## Calculated mean nearest-neighbour distance and density of crystals that contain germanium

For this entry we calculated the mean nearest-neighbour distance and density of 12 crystals that contain germanium, using r2SCAN as implemented in VASP. The mean atomic mass column is taken from the formula, not from any of the runs. Calculations of this kind do not tell us whether all of these crystals can be made, and some of them exist only on paper.

| crystal | structure | mean atomic mass (u) | mean nearest-neighbour distance (Å) | density (g/cm³) |
|---|---|---|---|---|
| GeSnO4 | I-4 | 42.56 | 1.78 | 3.75 |
| Sc4HfSi2GeO14 | Cm | 32.32 | 1.78 | 4.29 |
| Li8GeSnO8 | Amm2 | 20.83 | 1.88 | 3.47 |
| BaGe2O5 | P-1 | 45.32 | 1.90 | 6.05 |
| ZrSiGeSnO8 | Pmmm | 36.55 | 1.91 | 5.68 |
| Ge3C2S2 | P3 | 43.72 | 1.97 | 3.72 |
| Si5GeSn2C4 | Pm | 41.54 | 1.98 | 4.59 |
| ScGaGeO | R-3m | 50.83 | 2.18 | 5.12 |
| Si6Ge5Sn | P3m1 | 54.20 | 2.41 | 4.02 |
| Hg2GeSnAs2P2 | C2 | 100.54 | 2.46 | 6.58 |
| MoGe2 | Pnma | 80.40 | 2.59 | 8.50 |
| In2GeTe4 | I-4m2 | 116.10 | 2.92 | 6.29 |

On the whole, the mean nearest-neighbour distance goes up as the mean atomic mass goes up. Expect some exceptions. An exception to watch for is BaGe2O5. Its mean atomic mass of 45.32 u is above the 41.54 u of Si5GeSn2C4, and still its mean nearest-neighbour distance (1.90 Å) is smaller than that of Si5GeSn2C4 (1.98 Å).